## Table of maximum shift of a host atom, density of states near the Fermi level and outward shift of the neighbours for point defects in crystals that contain gold

The table below lists 11 point defects in crystals that contain gold. For each crystal it gives the maximum shift of a host atom, density of states near the Fermi level and outward shift of the neighbours. All values were calculated with PBEsol in VASP.

```json
[
  {"crystal": "Ag6AuPd", "crystal structure": "P4/mmm", "defect": "Pd-on-Au antisite, cell of 32 atoms", "max. shift of a host atom (Å)": 0.02, "DOS within 0.4 eV of the Fermi level (states/eV per atom)": 0.26, "mean outward shift of neighbours (Å)": 0.0},
  {"crystal": "AuPt", "crystal structure": "R-3m", "defect": "Au-on-Pt antisite, cell of 32 atoms", "max. shift of a host atom (Å)": 0.03, "DOS within 0.4 eV of the Fermi level (states/eV per atom)": 0.63, "mean outward shift of neighbours (Å)": 0.0},
  {"crystal": "Na2Au", "crystal structure": "I4/mcm", "defect": "Au vacancy, cell of 23 atoms", "max. shift of a host atom (Å)": 0.07, "DOS within 0.4 eV of the Fermi level (states/eV per atom)": 0.30, "mean outward shift of neighbours (Å)": 0.0},
  {"crystal": "Ba2AuPtAs2", "crystal structure": "P-6m2", "defect": "Au-on-Pt antisite, cell of 24 atoms", "max. shift of a host atom (Å)": 0.07, "DOS within 0.4 eV of the Fermi level (states/eV per atom)": 0.27, "mean outward shift of neighbours (Å)": 0.1},
  {"crystal": "AlGaAu", "crystal structure": "I-4m2", "defect": "Ga-on-Au antisite, +4.5% biaxial strain in the (001) plane, cell of 24 atoms", "max. shift of a host atom (Å)": 0.08, "DOS within 0.4 eV of the Fermi level (states/eV per atom)": 0.30, "mean outward shift of neighbours (Å)": 0.0},
  {"crystal": "SrAu5", "crystal structure": "P6/mmm", "defect": "Au vacancy (8-fold site), cell of 35 atoms", "max. shift of a host atom (Å)": 0.09, "DOS within 0.4 eV of the Fermi level (states/eV per atom)": 0.35, "mean outward shift of neighbours (Å)": -0.1},
  {"crystal": "AuSn", "crystal structure": "NiAs type", "defect": "Sn vacancy, cell of 31 atoms", "max. shift of a host atom (Å)": 0.11, "DOS within 0.4 eV of the Fermi level (states/eV per atom)": 0.37, "mean outward shift of neighbours (Å)": 0.0},
  {"crystal": "YAuSn", "crystal structure": "P6_3mc", "defect": "Y-on-Au antisite, cell of 36 atoms", "max. shift of a host atom (Å)": 0.19, "DOS within 0.4 eV of the Fermi level (states/eV per atom)": 0.31, "mean outward shift of neighbours (Å)": 0.0},
  {"crystal": "Y2CuAuSb4", "crystal structure": "P-4m2", "defect": "Au-on-Sb antisite (site 3 of 3), cell of 32 atoms", "max. shift of a host atom (Å)": 0.20, "DOS within 0.4 eV of the Fermi level (states/eV per atom)": 0.33, "mean outward shift of neighbours (Å)": -0.2},
  {"crystal": "Al2InAuP4", "crystal structure": "Pmm2", "defect": "P-on-Au antisite, cell of 32 atoms", "max. shift of a host atom (Å)": 0.20, "DOS within 0.4 eV of the Fermi level (states/eV per atom)": 0.25, "mean outward shift of neighbours (Å)": -0.1},
  {"crystal": "BeAuSb", "crystal structure": "Cmc2_1", "defect": "Au vacancy, cell of 23 atoms", "max. shift of a host atom (Å)": 0.39, "DOS within 0.4 eV of the Fermi level (states/eV per atom)": 0.15, "mean outward shift of neighbours (Å)": -0.1}
]
```

Sorting the crystals by density of states near the Fermi level does not sort them by maximum shift of a host atom. No clear link between the two appears here.